The table below lists elastic constant C11 and transverse speed of sound for 17 crystals that contain arsenic, all calculated with MACE-MPA-0+D3(BJ) in MACE 0.3.16.

```
crystal      structure  C11 (GPa)  transverse speed of sound (km/s)
InAs          wurtzite      87.58                             2.005
Al4SbAs2P         P3m1     123.57                             3.024
ZnAl4As4Se         R3m     137.52                             2.902
CsCdAs3O6           R3      20.21                             1.232
NbAs            I4_1md     402.29                             3.606
BiAsTe2           P3m1      74.13                             1.459
Ba2Ca2BiAsS       I4mm      87.19                             1.933
Al2AsPO8           I-4      37.60                             2.800
Al2AsCNO          R-3m     266.32                             4.085
In6SbAs5          P3m1      85.70                             1.831
In4SbAs2P         P3m1      81.99                             1.934
GaAlAs2           P3m1     130.14                             2.736
Be2SiGeAs4         I-4     124.47                             3.089
B6As5N            P31m     264.91                             4.078
GaIn4As5           R3m      92.86                             1.972
SbAsTe2Se          R3m      73.53                             1.577
CuSiAsS            R3m     134.45                             2.679
```

Mostly, the crystals with a higher elastic constant C11 also show a higher transverse speed of sound. Ba2Ca2BiAsS goes against this: its elastic constant C11 is higher than that of Al2AsPO8 (87.19 GPa against 37.60 GPa), yet its transverse speed of sound is lower, 1.933 km/s against 2.800 km/s. There is also a mismatch between CuSiAsS and Al4SbAs2P. With 134.45 GPa, CuSiAsS has a higher elastic constant C11 than Al4SbAs2P at 123.57 GPa, and still the transverse speed of sound of CuSiAsS, 2.679 km/s, is lower than the 3.024 km/s found for Al4SbAs2P. Mean transverse speed of sound: 3.109 km/s for the 5 crystals that contain aluminium, 2.283 km/s for all the others. The highest transverse speed of sound in the table belongs to Al2AsCNO at 4.085 km/s, and the lowest to CsCdAs3O6 at 1.232 km/s.

Some of the crystals listed exist only on paper, and calculations of this kind do not settle whether all of them can be made.